Results on density of states near the Fermi level and formation energy for crystals that contain zirconium

For 8 crystals that contain zirconium, the density of states near the Fermi level and formation energy have been calculated with r2SCAN, using GPAW. The results are collected in the table below.

```
crystal,DOS within 0.2 eV of the Fermi level (states/eV per atom),formation energy (eV/atom)
Zr3Sn (Pm-3n),1.3,-0.41
ZrTiMo2Si4 (Pmm2),0.5,-0.31
Zr2TiMoSi4 (Pm),0.5,-0.70
ZrNiRuSi2 (I-4m2),0.4,-0.82
Zr2NbWC4 (C2/m),0.3,-0.73
ZrGa2 (Cmmm),0.3,-0.64
Zr5CN4 (C2/m),0.3,-1.81
Zr3C2 (P6_3/mmc),0.2,-0.88
```

The highest density of states near the Fermi level in the table belongs to Zr3Sn (1.3 states/eV per atom), the lowest to Zr3C2 (0.2 states/eV per atom). On the whole, density of states near the Fermi level and formation energy move in the same direction across the table, although individual crystals depart from this. ZrNiRuSi2 and ZrGa2 form an exception: the higher density of states near the Fermi level belongs to ZrNiRuSi2 (0.4 states/eV per atom, compared with 0.3 states/eV per atom), whereas its formation energy (-0.82 eV/atom) is lower than that of ZrGa2 (-0.64 eV/atom). The 3 crystals that contain carbon have a mean density of states near the Fermi level of 0.3 states/eV per atom, compared with 0.6 states/eV per atom for the others.